This table brings together the maximum shift of a host atom and maximum gap near the Fermi level of 10 oxygen interstitials in crystals that contain germanium. The numbers come from calculations with PBEsol in Quantum ESPRESSO.

```
crystal	crystal structure	defect	max. shift of a host atom (Å)	max. gap near the Fermi level (eV)
Si7Ge	R3m	O interstitial, cell of 33 atoms	0.36	0.430
GeO2	Pbcn	O interstitial, cell of 25 atoms	0.48	1.631
Si3Ge3N8	P-6	O interstitial, cell of 29 atoms	0.16	3.003
SiGeN2O	Cm	O interstitial, cell of 31 atoms	0.51	3.581
GeSiC2	P6_3mc	O interstitial, cell of 33 atoms	0.39	1.712
SiGeO4	C222_1	O interstitial, cell of 25 atoms	0.88	3.499
Ge2SiN4	R3m	O interstitial, cell of 29 atoms	0.49	1.243
Zr2SiGeO8	I-4	O interstitial, cell of 25 atoms	0.97	3.869
K2GeF6	P-3m1	O interstitial, cell of 28 atoms	0.92	3.624
Ge3N4	P6_3/m	O interstitial, cell of 29 atoms	0.43	1.763
```

The largest maximum gap near the Fermi level belongs to the O interstitial in Zr2SiGeO8 and the smallest maximum gap near the Fermi level to the O interstitial in Si7Ge, with 3.869 eV and 0.430 eV respectively. The maximum shift of a host atom and the maximum gap near the Fermi level follow each other fairly well. A larger maximum shift of a host atom usually means a larger maximum gap near the Fermi level. Compare the O interstitial in Ge2SiN4 with the O interstitial in Si3Ge3N8: the maximum shift of a host atom is larger for the O interstitial in Ge2SiN4 (0.49 Å against 0.16 Å), while the maximum gap near the Fermi level is smaller (1.243 eV against 3.003 eV). Splitting the table helps here: crystals that contain oxygen (4 of them) average 3.145 eV in maximum gap near the Fermi level, the remaining ones 1.963 eV.